Properties of crystals of space group Pn-3m: elastic constant C12 and density

This table gives calculated elastic constant C12 and density for 6 crystals of space group Pn-3m. The calculations used PET-OMAD-S+D3(BJ) and were run in UPET 0.3.1. Unlike the other columns, the mean atomic mass is derived from the formula rather than from the calculations.

\begin{tabular}{lrrr}
\hline
crystal & C12 (GPa) & mean atomic mass (u) & density (g/cm³) \\
\hline
Cu2O & 141.64 & 47.7 & 6.48 \\
Au2O & 121.40 & 136.6 & 13.63 \\
Ag2O & 98.06 & 77.2 & 7.60 \\
Cu2S & 86.76 & 53.1 & 4.72 \\
Cu2Se & 72.93 & 68.7 & 5.21 \\
Na2O & 32.57 & 20.7 & 1.71 \\
\hline
\end{tabular}

There is a general tendency for the density to be higher when the elastic constant C12 is higher. The tendency does not hold for Cu2O and Au2O: Cu2O has the higher elastic constant C12 of the two, 141.64 GPa against 121.40 GPa, but its density, 6.48 g/cm³, is lower than that of Au2O, 13.63 g/cm³. In the series Cu2O 141.64 GPa, Ag2O 98.06 GPa, Au2O 121.40 GPa, where one element is replaced by the next one down in the same group, the elastic constant C12 does not change in a single direction.